Using Quantum ESPRESSO and LDA, we calculated the work function and net spin moment per atom for 7 films that contain cobalt, and the table shows the results. These calculations start from structures that had already been relaxed with another method, PBE.

```
crystal        crystal structure                     film  work function (eV)  net moment per atom (μB)
Co2Rh(010)                  Immm                    9.0 Å                5.08                      1.53
Co2Ni3H5(001)                  –   9 Å, Co at the surface                5.14                      0.32
Fe2CoAu(110)                Pmmm                    8.7 Å                5.26                      1.83
FeCo2(0001)            CdI2 type                   12.3 Å                5.30                      1.94
Co3Cu2(111)                    –  10 Å, Cu at the surface                5.36                      0.96
Co3Ru2(111)                    –  10 Å, Ru at the surface                5.57                      0.80
CoPt(101)                 P4/mmm                   10.9 Å                5.58                      1.16
```

FeCo2(0001) has the largest net spin moment per atom in the table, at 1.94 μB, and Co2Ni3H5(001) the smallest, at 0.32 μB. Knowing the net spin moment per atom of a crystal here tells you little about its work function.